We calculated the mean nearest-neighbour distance and band gap of 8 crystals that contain bromine with PBEsol, using GPAW 26.7.0, and the results are given below. The mean atomic mass followed directly from the chemical formula.

| crystal | mean nearest-neighbour distance (Å) | mean atomic mass (u) | band gap (eV) |
|---|---|---|---|
| CaCdAsBr (P-6m2) | 2.7567 | 76.8 | 0.0 |
| Cs2GeI5Br (I4mm) | 2.9713 | 117.0 | 0.0 |
| NaTiBrN (R3m) | 2.3565 | 41.2 | 0.0 |
| Li2Br3 (R-3c) | 2.5940 | 50.7 | 0.0 |
| Cs2Ag4BrCl5 (Amm2) | 2.7104 | 79.5 | 2.2 |
| KInBr2 (P-3m1) | 3.2668 | 78.4 | 2.4 |
| Li6CdBr8 (Fm-3m) | 2.7339 | 52.9 | 3.2 |
| Cs4I3Br (Pm-3m) | 3.7765 | 124.0 | 4.0 |

- Of all entries, the mean nearest-neighbour distance was largest for Cs4I3Br (3.7765 Å) and smallest for NaTiBrN (2.3565 Å).
- Crystals with a higher mean atomic mass mostly had a larger mean nearest-neighbour distance as well.
- This did not hold for Cs2Ag4BrCl5 and CaCdAsBr. Cs2Ag4BrCl5 had a higher mean atomic mass (79.5 u, against 76.8 u for CaCdAsBr), and yet its mean nearest-neighbour distance was smaller: 2.7104 Å against 2.7567 Å.

PBEsol usually gives band gaps below the measured ones.